# A table of elastic constant C13 and Young's modulus for crystals that contain antimony

For 13 crystals that contain antimony, the elastic constant C13 and Young's modulus were calculated with PBE using VASP 6.6.1, and the results are collected in the following table.

| crystal | structure | C13 (GPa) | Young's modulus (GPa) |
|---|---|---|---|
| K2Sn2SbAs | P3m1 | 13.2 | 34 |
| BaMg2Sb2 | P-3m1 | 20.3 | 59 |
| AlIn3Sb3As | R3m | 23.2 | 55 |
| Al2InSb3 | P3m1 | 23.3 | 64 |
| GaIn2Sb2P | P3m1 | 23.5 | 62 |
| Al2GaSb3 | P3m1 | 23.6 | 72 |
| Al2GaSbAs2 | P3m1 | 28.1 | 84 |
| AlBSb2 | R3m | 31.4 | 98 |
| GaIn2Sb2N | P3m1 | 32.2 | 52 |
| Al2GaInSb4 | P-4m2 | 32.8 | 66 |
| AlIn2SbAs2 | I-4m2 | 36.9 | 65 |
| B4SbAsP2 | R3m | 38.2 | 279 |
| Li2TaSbO6 | R-3 | 102.0 | 252 |

In most cases, a crystal with a higher Young's modulus also has a higher elastic constant C13. Compared with GaIn2Sb2N, Al2InSb3 has the higher Young's modulus (64 GPa against 52 GPa). Even so, its elastic constant C13 is lower: 23.3 GPa against 32.2 GPa. Likewise, Al2GaSbAs2 has a higher Young's modulus than AlIn2SbAs2 (84 GPa versus 65 GPa), while its elastic constant C13 is lower, with 28.1 GPa for Al2GaSbAs2 against 36.9 GPa for AlIn2SbAs2. With 102.0 GPa, Li2TaSbO6 shows the highest elastic constant C13 of the set, whereas K2Sn2SbAs, at 13.2 GPa, shows the lowest elastic constant C13. It should be kept in mind that such calculations say nothing about whether every one of these crystals can be made. Some exist only on paper.